Here we collect calculated density of states near the Fermi level, volume per atom, formation energy and density for 10 crystals of space group I-4m2. The calculations used PBEsol and were run in VASP.

| crystal | DOS within 0.2 eV of the Fermi level (states/eV per atom) | volume per atom (Å³) | formation energy (eV/atom) | density (g/cm³) |
|---|---|---|---|---|
| BaSrSi4 | 0.291 | 23.4 | -0.4020 | 3.981 |
| AlSb2AsP2 | 0.252 | 25.7 | 0.0960 | 4.388 |
| NbSi2C3 | 0.420 | 11.6 | 0.0945 | 4.425 |
| LiMnAgS2 | 0.302 | 16.9 | -0.3475 | 4.596 |
| Si2GeSnC2 | 0.186 | 15.3 | 0.4405 | 4.910 |
| B3SbN2 | 0.211 | 9.8 | -0.0370 | 5.170 |
| Zn4CuO5 | 0.300 | 11.7 | -1.2537 | 5.737 |
| CoNi2Si3Ge3 | 0.236 | 13.8 | -0.3400 | 6.384 |
| WMoGe | 0.730 | 16.7 | 0.6892 | 11.700 |
| Cu2AgPt | 0.345 | 13.7 | -0.0007 | 13.046 |

The formation energy ranges from -1.2537 eV/atom for Zn4CuO5 to 0.6892 eV/atom for WMoGe. The density and the formation energy do not appear to be related in any clear way for these crystals.